Below are 7 crystals of three elements. The minimum direct gaps in the table come from LDA+U calculations run in VASP. These runs start from structures that had already been relaxed with PBEsol. The mean atomic mass is not a calculated result. It follows directly from the chemical formula.

```
crystal	mean atomic mass (u)	minimum direct gap (eV)
TiGeO4 (I4_1/a)	30.75	3.111
ZrTiO4 (P-4m2)	33.85	2.775
ZnGeO3 (R3c)	37.20	1.982
Rb2NiF6 (Fm-3m)	38.18	2.210
LiInSe2 (I-42d)	69.93	1.511
KInSe2 (I-42d)	77.97	1.210
ZnCd2Te3 (I-4m2)	112.17	0.773
```

There is a tendency for the mean atomic mass to be lower where the minimum direct gap is larger. The trend breaks for Rb2NiF6 and ZnGeO3. Although Rb2NiF6 has the larger minimum direct gap of the two (2.210 eV and 1.982 eV), its mean atomic mass is higher, at 38.18 u against 37.20 u.

Of all entries, TiGeO4 has the largest minimum direct gap (3.111 eV), while the minimum direct gap of ZnCd2Te3 is smallest (0.773 eV). Averaged over the 3 entries that contain oxygen, the minimum direct gap is 2.623 eV. The remaining crystals average 1.426 eV.